The table covers 8 films that contain phosphorus. Its columns give the surface energy and mean nearest-neighbour distance, as calculated with MACE-MPA-0 in MACE 0.3.16.

| crystal | crystal structure | film | surface energy (J/m²) | mean nearest-neighbour distance (Å) |
|---|---|---|---|---|
| WP(10-10) | wurtzite | 5.2 Å | 1.22 | 2.378 |
| ThNi2P2(100) | P4/nmm | 10.2 Å | 1.16 | 2.397 |
| AlB3P2N2(010) | Cm | 4.6 Å | 0.74 | 1.646 |
| AlGaPN(11-20) | R3m | 5.3 Å | 0.73 | 1.977 |
| Al5As4P(11-20) | R3m | 6.0 Å | 0.67 | 2.406 |
| AlGa2In2P5(11-20) | R3m | 8.0 Å | 0.60 | 2.402 |
| In5Sb3AsP(11-20) | R3m | 6.7 Å | 0.40 | 2.688 |
| B2PN(11-20) | R3m | 5.8 Å | 0.39 | 1.561 |

The surface energy does not follow the mean nearest-neighbour distance in any clear way here.